The table lists defect formation energy and density of states near the Fermi level for 8 point defects in crystals that contain cobalt. All values were calculated with PBEsol in SIESTA.

```
crystal,crystal structure,defect,defect formation energy (eV),DOS within 0.4 eV of the Fermi level (states/eV per atom)
Co3NiSi8,Pmmm,"Si vacancy (next to 2 Co and 2 Ni), cell of 23 atoms",2.456,0.357
TaCo6Mo,P-6m2,"Co vacancy (site 2 of 2), cell of 23 atoms",2.326,1.012
NbAlCo2,P4/mmm,"Co-on-Nb antisite, cell of 32 atoms",-0.012,0.749
CoNi3Si3Ge,Pm,"Ge-on-Ni antisite (next to 2 Co, 2 Ge, 2 Ni and 4 Si), cell of 32 atoms",2.846,0.344
CoNiSi4,P4/mmm,"Co vacancy, cell of 23 atoms",3.145,0.229
Al6CoNiCu2,P3m1,"Al vacancy (next to 6 Al, 3 Co and 3 Cu), cell of 29 atoms",3.021,0.314
CoP3,Im-3,"Co vacancy, cell of 31 atoms",5.019,0.212
Zn11Co2,I-43m,"Co vacancy, cell of 25 atoms",0.980,0.332
```

On the whole, density of states near the Fermi level runs against defect formation energy: where the defect formation energy is higher, the density of states near the Fermi level tends to be lower. The trend does not hold for the Si vacancy in Co3NiSi8 and the Co vacancy in Zn11Co2. Although the defect formation energy of the Si vacancy in Co3NiSi8 is higher (2.456 eV versus 0.980 eV), its density of states near the Fermi level is higher (0.357 states/eV per atom versus 0.332 states/eV per atom). At the top of the range in defect formation energy stands the Co vacancy in CoP3 with 5.019 eV. At the bottom stands the Co-on-Nb antisite in NbAlCo2 with -0.012 eV.